Films with (11-20) faces: electron affinity, minimum direct gap and ionisation energy

Here are 9 films with (11-20) faces, and for each one we've got the electron affinity, minimum direct gap and ionisation energy, computed with PBEsol using GPAW. For the structures, we started from ones relaxed with PBE.

```
crystal            crystal structure             film  electron affinity (eV)  minimum direct gap (eV)  ionisation energy (eV)
Cd2SeS(11-20)                   R-3m            7.9 Å                     5.1                    0.209                    5.27
Bi(11-20)                       R-3m            6.9 Å                     4.1                    0.449                    4.32
GeTe(11-20)                      R3m           16.9 Å                     4.0                    0.731                    4.72
Cd2Hg2SeS3(11-20)               P3m1            8.5 Å                     4.7                    1.231                    5.90
GaAlSb2(11-20)                   R3m            4.4 Å                     3.9                    1.350                    5.04
Si3Sn(11-20)                     R3m  6.1 Å, H-capped                     3.3                    1.453                    4.73
AlGa2P3(11-20)                  P3m1            3.9 Å                     3.8                    2.075                    5.80
Zn3Se2S(11-20)                  P3m1            6.0 Å                     3.8                    2.082                    5.86
ZnS(11-20)                  wurtzite            3.8 Å                     3.3                    3.077                    6.37
```

Of the crystals listed, 3 contain selenium. Their electron affinity averages 4.5 eV, against 3.7 eV for the remaining ones. Crystals with a larger minimum direct gap mostly have a smaller electron affinity. One exception is Zn3Se2S(11-20) against Si3Sn(11-20): Zn3Se2S(11-20) has the larger minimum direct gap (2.082 eV versus 1.453 eV), but its electron affinity is larger, 3.8 eV versus 3.3 eV.